Work function and density of states near the Fermi level of films with (11-20) faces that contain carbon

Below are work function and density of states near the Fermi level for 10 films with (11-20) faces that contain carbon. All numbers come from LDA calculations run in CP2K 2026.2. Geometries come from an earlier relaxation with PBE.

| crystal | crystal structure | film | work function (eV) | DOS within 0.2 eV of the Fermi level (states/eV per atom) |
|---|---|---|---|---|
| Si3C(11-20) | P3m1 | 5.1 Å | 5.2 | 0.47 |
| VSiC2(11-20) | P3m1 | 4.7 Å | 4.9 | 0.40 |
| Si2GeC(11-20) | P3m1 | 3.5 Å | 4.6 | 0.11 |
| Ge3C(11-20) | P3m1 | 3.6 Å | 4.3 | 0.19 |
| Ti4InSbC2(11-20) | P-6m2 | 4.8 Å | 4.2 | 0.71 |
| Ti4CN3(11-20) | R-3m | 6.0 Å | 3.9 | 0.54 |
| Zr2SnC(11-20) | P6_3/mmc | 8.4 Å | 3.8 | 0.50 |
| TiMoC(11-20) | P3m1 | 6.0 Å | 3.8 | 0.90 |
| Zr4C3N(11-20) | R-3m | 5.0 Å | 3.8 | 0.51 |
| Ti4Al2CN(11-20) | P-3m1 | 7.6 Å | 3.4 | 0.74 |

Between Ti4Al2CN(11-20) (3.4 eV) and Si3C(11-20) (5.2 eV) lies the whole spread of work function in this table. A larger work function tends to come with a lower density of states near the Fermi level in this set. Ti4InSbC2(11-20) and Zr2SnC(11-20) go against this: Ti4InSbC2(11-20) has the larger work function (4.2 eV against 3.8 eV), yet its density of states near the Fermi level is higher, 0.71 states/eV per atom against 0.50 states/eV per atom.